# Calculated formation energy, mean nearest-neighbour distance and band gap for crystals that contain nitrogen

We start from a table of 14 crystals that contain nitrogen. The columns give the formation energy, mean nearest-neighbour distance and band gap, which were obtained from LDA calculations run in CP2K 2026.2. One column is different: the mean atomic mass is simply taken from the formula of each crystal.

| crystal | formation energy (eV/atom) | mean atomic mass (u) | mean nearest-neighbour distance (Å) | band gap (eV) |
|---|---|---|---|---|
| Ga3BSb2N2 (Pm) | -0.25 | 61.4 | 2.01 | 0.000 |
| Al2AsN (P3m1) | -0.69 | 35.7 | 2.03 | 0.000 |
| ZrTi2N3 (C2/c) | -2.21 | 38.2 | 2.10 | 0.000 |
| B7SbN8 (Pmm2) | -0.55 | 19.3 | 1.50 | 0.000 |
| GaAl3N4 (P3m1) | -1.53 | 25.8 | 1.89 | 3.546 |
| YSc3GaN5 (R3m) | -1.89 | 36.4 | 2.22 | 0.185 |
| ScAlBN3 (P3m1) | -1.31 | 20.8 | 1.75 | 2.591 |
| Mo2PN (P-6m2) | -0.63 | 59.2 | 2.25 | 0.000 |
| Ga2PN (R3m) | -0.34 | 46.1 | 2.05 | 0.000 |
| SiGe5N8 (R-3m) | -0.58 | 35.9 | 1.89 | 2.206 |
| Ni2NF (P-4m2) | -0.63 | 37.6 | 1.85 | 0.000 |
| BN (rock salt) | 0.08 | 12.4 | 1.73 | 1.516 |
| ZrMoN2 (P-6m2) | -1.33 | 53.8 | 2.17 | 0.000 |
| In4AsPN2 (P-42m) | -0.03 | 74.1 | 2.30 | 0.000 |

Reading down the mean nearest-neighbour distance column, In4AsPN2 has the largest value at 2.30 Å, and B7SbN8 has the smallest at 1.50 Å. As a rule, mean nearest-neighbour distance and mean atomic mass move together in this table. A larger mean nearest-neighbour distance tends to come with a higher mean atomic mass, though not in every case. Compare YSc3GaN5 and Ga3BSb2N2. YSc3GaN5 has the larger mean nearest-neighbour distance, 2.22 Å against 2.01 Å. But its mean atomic mass, 36.4 u, is lower than the 61.4 u of Ga3BSb2N2. The same kind of exception turns up again for Al2AsN and Ni2NF. Here Al2AsN has the larger mean nearest-neighbour distance, 2.03 Å against 1.85 Å for Ni2NF, yet its mean atomic mass of 35.7 u is lower than the 37.6 u found for Ni2NF.